### Mean nearest-neighbour distance, minimum optical phonon frequency and maximum zone-centre phonon frequency without LO shift across crystals that contain bismuth

What follows is a table of 10 crystals that contain bismuth. The mean nearest-neighbour distance, minimum optical phonon frequency and maximum zone-centre phonon frequency without LO shift in it were calculated at the MACE-MPA-0 level with MACE.

```
crystal,mean nearest-neighbour distance (Å),min. optical phonon at Γ (cm⁻¹),"max. phonon at Γ, no LO shift (cm⁻¹)"
Ta2Bi3N3O4 (I-4m2),2.1723,-182.23,539.43
Ga2BiSb (R3m),2.7023,42.30,189.90
NaBiO2 (C2/m),2.1984,-68.95,497.11
ScAlBi2O6 (Imm2),2.0631,-63.92,637.73
SrCdFeBi (I4/mmm),2.9949,-52.91,179.55
TaCd2BiO6 (R-3),2.0906,-60.07,698.45
TlBi2 (P6/mmm),3.3405,30.31,67.58
B3BiO6 (C2),1.4590,120.25,1375.73
LiBiO2 (R-3m),2.4039,-162.61,385.68
Ca2RuBiO6 (Fm-3m),2.1902,-247.66,675.67
```

Of all the entries, B3BiO6 has the smallest mean nearest-neighbour distance (1.4590 Å), while TlBi2 has the largest (3.3405 Å). As a rough rule, crystals with a higher maximum zone-centre phonon frequency without LO shift here tend to have a smaller mean nearest-neighbour distance, though not in every case. For TaCd2BiO6 and ScAlBi2O6, the maximum zone-centre phonon frequency without LO shift is 698.45 cm⁻¹ and 637.73 cm⁻¹, and the mean nearest-neighbour distance is 2.0906 Å and 2.0631 Å. Here the crystal with the higher maximum zone-centre phonon frequency without LO shift has the larger mean nearest-neighbour distance, against the tendency. In the phonon table, a negative frequency is how an imaginary frequency is reported. An imaginary mode tells you that the structure is not stable in this form.